## Calculated linear thermal expansion coefficient at 300 K and minimum optical phonon frequency for crystals that contain palladium

Calculated linear thermal expansion coefficient at 300 K and minimum optical phonon frequency for 6 crystals that contain palladium (LDA, VASP).

\begin{tabular}{lrrr}
\hline
crystal & structure & linear thermal expansion at 300 K (×10⁻⁶/K) & min. optical phonon at Γ (cm⁻¹) \\
\hline
Be5Pd & F-43m & 10.4 & 288.47 \\
Li2AlPd & F-43m & 16.0 & 211.60 \\
Li2PdSb & F-43m & 17.1 & 138.65 \\
LiPd2Ge & Heusler & 14.4 & 132.86 \\
LiPd2Sn & Heusler & 12.9 & 122.87 \\
Pd3Pb & Cu3Au type & 12.0 & 97.62 \\
\hline
\end{tabular}

Range of linear thermal expansion coefficient at 300 K: from 10.4 ×10⁻⁶/K for Be5Pd up to 17.1 ×10⁻⁶/K for Li2PdSb. In this table the linear thermal expansion coefficient at 300 K and the minimum optical phonon frequency show no clear relation.